Each row is one of 10 vanadium vacancies. The columns give maximum shift of a host atom and defect formation energy. Every value was calculated with PBEsol, using Quantum ESPRESSO 7.5.

\begin{tabular}{lrrrr}
\hline
crystal & crystal structure & defect & max. shift of a host atom (Å) & defect formation energy (eV) \\
\hline
V3Si & Pm-3n & V vacancy, cell of 31 atoms & 0.179 & 1.69 \\
TaV2 & cubic Laves & V vacancy, cell of 23 atoms & 0.170 & 2.57 \\
V2C & CdI2 type & V vacancy, cell of 26 atoms & 0.042 & 4.80 \\
V2AlC & P6\_3/mmc & V vacancy, cell of 31 atoms & 0.050 & 4.03 \\
VTlAgF6 & F-43m & V vacancy, cell of 35 atoms & 0.772 & 7.27 \\
V2H & I4\_1/amd & V vacancy, cell of 23 atoms & 0.252 & 2.50 \\
Ti2VPt & Heusler & V vacancy, cell of 31 atoms & 0.054 & 0.58 \\
V4C3N & Pm-3m & V vacancy (next to 4 C and 2 N), cell of 31 atoms & 0.089 & 3.78 \\
VSiC2 & P3m1 & V vacancy (site 1 of 2), cell of 31 atoms & 0.137 & 4.58 \\
VMoN2 & P-6m2 & V vacancy, cell of 31 atoms & 0.134 & 3.47 \\
\hline
\end{tabular}

Knowing the maximum shift of a host atom of a crystal here says little about its defect formation energy.